## Calculated ionisation energy, surface energy, band gap and electron affinity of films that contain mercury

The following table gives the ionisation energy, surface energy, band gap and electron affinity of 11 films that contain mercury, as calculated in GPAW 26.7.0 with r2SCAN.

| crystal | crystal structure | film | ionisation energy (eV) | surface energy (J/m²) | band gap (eV) | electron affinity (eV) |
|---|---|---|---|---|---|---|
| Hg2TeS(11-20) | R3m | 4.4 Å | 5.5 | 0.11 | 1.569 | 3.92 |
| Cu2HgI4(101) | I-42m | 5.4 Å | 5.5 | 0.11 | 1.565 | 3.90 |
| HgCdTe2(11-20) | P3m1 | 4.6 Å | 5.6 | 0.16 | 2.243 | 3.36 |
| Hg2TeSe(11-20) | R3m | 6.9 Å | 5.3 | 0.18 | 0.964 | 4.34 |
| ZnHg2Te3(010) | Imm2 | 6.7 Å | 5.2 | 0.19 | 1.344 | 3.86 |
| ZnCdHgTe3(11-20) | P3m1 | 6.7 Å | 5.4 | 0.24 | 1.620 | 3.76 |
| HgS(110) | zinc blende | 16.7 Å | 5.8 | 0.25 | 0.570 | 5.20 |
| ZnHgS2(11-20) | R3m | 7.9 Å | 6.1 | 0.29 | 1.771 | 4.36 |
| CsYHgSe3(110) | Cmcm | 12.2 Å | 5.4 | 0.34 | 2.392 | 2.98 |
| MgHgSe2(11-20) | R3m | 10.7 Å | 5.9 | 0.36 | 1.543 | 4.40 |
| HgP4(010) | P2_1/c | 15.6 Å | 5.1 | 0.73 | 0.716 | 4.41 |

The largest electron affinity in the table belongs to HgS(110) (5.20 eV), and the smallest belongs to CsYHgSe3(110) (2.98 eV). The electron affinity and the band gap mostly move in opposite directions. A crystal with a larger electron affinity usually has a smaller band gap.

Comparing ZnHgS2(11-20) with ZnHg2Te3(010) shows an exception. The electron affinity of ZnHgS2(11-20) is larger (4.36 eV against 3.86 eV), while its band gap is larger (1.771 eV against 1.344 eV). The same departure from the tendency is seen for MgHgSe2(11-20) relative to Hg2TeSe(11-20). MgHgSe2(11-20) has a larger electron affinity, 4.40 eV as opposed to 4.34 eV. Its band gap is nevertheless larger, at 1.543 eV compared with 0.964 eV for Hg2TeSe(11-20). The 3 crystals that contain sulfur have a mean electron affinity of 4.49 eV. For the others, the mean is 3.88 eV. Although ZnHgS2(11-20) and HgP4(010) share almost the same electron affinity (4.36 eV against 4.41 eV), the band gap of ZnHgS2(11-20) is 1.771 eV and that of HgP4(010) is 0.716 eV.